This table gives Poisson's ratio, shear modulus and Debye temperature for 11 crystals of space group Pm that contain nitrogen. The values are not measured. They were calculated with PET-OMat-S, using UPET 0.3.1.

```
crystal	Poisson's ratio	shear modulus (GPa)	elastic Debye temperature (K)
Nb2W3C2N3	0.2300	233.04	647.5
HfTiCN	0.2312	159.77	608.4
Zr2TaNbC2N2	0.2583	147.77	590.9
TaW5N6	0.3197	146.87	466.9
AlGaB2N4	0.2699	127.17	888.6
Y3Sc4GaN8	0.2605	92.09	600.3
ZrZnAl2N4	0.2988	73.40	581.5
Al3InP2N2	0.2786	55.98	512.8
Al4AsP2N	0.2721	46.30	500.2
Ga3InAs2N2	0.2936	40.36	335.4
Ga2In2As3N	0.2795	31.46	279.1
```

Among these crystals, the shear modulus ranges from 31.46 GPa for Ga2In2As3N to 233.04 GPa for Nb2W3C2N3. As a rule of thumb for this table, the higher the shear modulus, the higher the Debye temperature. Not every pair of crystals follows it. Compare TaW5N6 and ZrZnAl2N4. TaW5N6 has the higher shear modulus, 146.87 GPa against 73.40 GPa. Its Debye temperature, however, is lower: 466.9 K against 581.5 K. The tendency also fails for HfTiCN and AlGaB2N4. HfTiCN has the higher shear modulus of the two (159.77 GPa and 127.17 GPa), yet the Debye temperature of HfTiCN, 608.4 K, is lower than the 888.6 K of AlGaB2N4. The 3 crystals that contain carbon have a mean shear modulus of 180.19 GPa. The mean for the other crystals is 76.70 GPa.